**Maximum atomic spin moment and density of states near the Fermi level of palladium-doped crystals**

Each of the 14 palladium-doped crystals in this table has its maximum atomic spin moment and density of states near the Fermi level from a PBEsol calculation run in Quantum ESPRESSO 7.5.

```
crystal,crystal structure,defect,max. spin moment of an atom (μB),DOS within 0.4 eV of the Fermi level (states/eV per atom)
MnNiSb,half-Heusler,"Pd-doped, cell of 24 atoms",3.581,0.3
Al4Co2NiIr,P4/mmm,"Pd-doped, cell of 32 atoms",0.467,0.4
Fe2CoNi3B6,Amm2,"Pd-doped, cell of 24 atoms",1.024,0.5
MnAl2Ni3,P4/mmm,"Pd-doped, cell of 24 atoms",3.333,0.6
MnNi2Sb,Heusler,"Pd-doped, cell of 32 atoms",3.467,0.6
LiVO2,P4/mmm,"Pd-doped, cell of 32 atoms",1.161,0.6
Fe7Co,Im-3m,"Pd-doped, cell of 32 atoms",2.533,0.8
Co,hcp,"Pd-doped, cell of 36 atoms",1.736,0.9
CoCu,NiAs type,"Pd-doped, cell of 36 atoms",1.652,1.0
AlCo2Ni,I4/mmm,"Pd-doped, cell of 32 atoms",1.274,1.1
AlNi6Cu,P4/mmm,"Pd-doped, cell of 32 atoms",0.433,1.1
MnNi3,Cu3Au type,"Pd-doped, cell of 32 atoms",3.060,1.1
FeNi6Pt,P4/mmm,"Pd-doped, cell of 32 atoms",2.836,1.2
Ni,fcc,"Pd-doped, cell of 27 atoms",0.719,1.5
```

The largest maximum atomic spin moment in the table belongs to Pd-doped MnNiSb, at 3.581 μB, and the smallest maximum atomic spin moment to Pd-doped AlNi6Cu, at 0.433 μB. In this table, maximum atomic spin moment and density of states near the Fermi level show no clear relation. Among the 4 crystals that contain manganese, the mean maximum atomic spin moment is 3.360 μB, compared with 1.383 μB among the others.